## Screening of crystals that contain carbon: minimum optical phonon frequency, Young's modulus and elastic constant C11

This table reports calculated minimum optical phonon frequency, Young's modulus and elastic constant C11 for 18 crystals that contain carbon. All values come from PBE calculations performed in VASP.

```
crystal   structure  min. optical phonon at Γ (cm⁻¹)  Young's modulus (GPa)  C11 (GPa)
HgPd3C        Pm-3m                             89.2                     70        229
Zn5TeC2       P-62m                             37.4                     82        102
LiAlC      P6_3/mmc                           −106.2                    118        263
Si3C            R3m                            149.2                    136        137
Si6SnC          R3m                            100.8                    141        173
Ni3HgC        Pm-3m                            114.9                    160        299
SiCO4         F-43m                           −214.0                    186        234
ZrWC           P3m1                            128.6                    218        379
Ti2Si3C5        R3m                             73.4                    221        360
CO2           Fd-3m                           −411.3                    332        334
ScRu3C        Pm-3m                            124.0                    354        472
Hf3BC2       I4/mmm                            123.0                    361        398
SiC           P-6m2                            172.6                    373        464
GeSiC2          R3m                            168.4                    384        440
Si4GeC5       I-4m2                            183.5                    413        475
Hf2TiC3      I4/mmm                            133.3                    425        473
SnC7          P-43m                            303.6                    470        503
HfTa3C4       Pm-3m                            147.1                    537        691
```

On the whole, a higher minimum optical phonon frequency is accompanied by a higher elastic constant C11. One departure from the trend concerns Si3C and Ti2Si3C5. With 149.2 cm⁻¹ against 73.4 cm⁻¹, Si3C has the higher minimum optical phonon frequency, but its elastic constant C11 (137 GPa) is lower than that of Ti2Si3C5 (360 GPa). As is customary, the table reports imaginary phonon frequencies as negative values. A structure with one or more of these is not stable in the form given.